The density and volume per atom of crystals of two elements

Using r2SCAN in ABINIT, we calculated the density and volume per atom of 12 crystals of two elements, and the results are collected in the table below. The mean atomic mass in the table is not a calculated result, but follows directly from each formula.

```
crystal  structure  density (g/cm³)  mean atomic mass (u)  volume per atom (Å³)
PtSn     NiAs type             12.8                   157                  20.4
PtMo       WC type             15.8                   146                  15.3
Ta2N     CdI2 type             15.5                   125                  13.4
Ta2C     CdI2 type             15.0                   125                  13.8
BiO            R3m              8.8                   112                  21.2
PbO         P4/nmm              8.7                   112                  21.3
WC         WC type             15.5                    98                  10.5
NbRu        P4/mmm             10.2                    97                  15.8
CdO2     CdI2 type              6.7                    48                  11.9
Al2Cu       P4/mmm              4.1                    39                  15.9
NbB2        P6/mmm              6.9                    38                   9.2
Al2O3        P-3m1              2.9                    20                  11.6
```

The density spans the range from 2.9 g/cm³ for Al2O3 to 15.8 g/cm³ for PtMo. As a loose trend, the mean atomic mass is higher in those crystals whose density is higher. The trend is not without exceptions. The density of Ta2N is higher than that of PtSn, 15.5 g/cm³ compared with 12.8 g/cm³, but the mean atomic mass of Ta2N is lower: 125 u against 157 u. The volume per atom explains why PtSn falls behind Ta2N on density despite its heavier atoms. At 20.4 Å³ against 13.4 Å³, the extra room more than offsets the extra mass. A further exception comes from NbRu and PbO. The density of NbRu is higher, 10.2 g/cm³ compared with 8.7 g/cm³, but its mean atomic mass of 97 u is lower than the 112 u found for PbO. Although its atoms are heavier, PbO is less dense than NbRu. This comes down entirely to space: each atom in PbO occupies 21.3 Å³, compared with 15.8 Å³ in NbRu.